Gathered in the table are 11 crystals of space group F-43m that contain oxygen, together with their band gap and lattice parameter a as calculated with VASP 6.6.1 using PBE.

```json
[
  {"crystal": "KSrHfBiO6", "band gap (eV)": 1.261, "a (Å)": 8.35},
  {"crystal": "CdFe5O8", "band gap (eV)": 0.000, "a (Å)": 8.63},
  {"crystal": "EuHfTiPbO6", "band gap (eV)": 0.000, "a (Å)": 8.09},
  {"crystal": "CsSrNbWO6", "band gap (eV)": 0.000, "a (Å)": 8.15},
  {"crystal": "NaLaHfNbO6", "band gap (eV)": 0.000, "a (Å)": 8.13},
  {"crystal": "FeNi4GeO8", "band gap (eV)": 0.000, "a (Å)": 8.32},
  {"crystal": "SrScTaZnO6", "band gap (eV)": 0.709, "a (Å)": 7.98},
  {"crystal": "NaLiZr4O8", "band gap (eV)": 0.000, "a (Å)": 9.18},
  {"crystal": "K2MgGeO4", "band gap (eV)": 2.452, "a (Å)": 8.43},
  {"crystal": "BaSrMgTeO6", "band gap (eV)": 1.963, "a (Å)": 8.13},
  {"crystal": "SrZrTiSnO6", "band gap (eV)": 2.320, "a (Å)": 8.11}
]
```

The largest lattice parameter a in the set belongs to NaLiZr4O8 (9.18 Å), and the smallest to SrScTaZnO6 (7.98 Å). The lattice parameters a do not follow the band gaps in any recognisable way across these crystals. Averaged over the 5 crystals that contain strontium, the lattice parameter a is 8.14 Å, while the other crystals average 8.46 Å.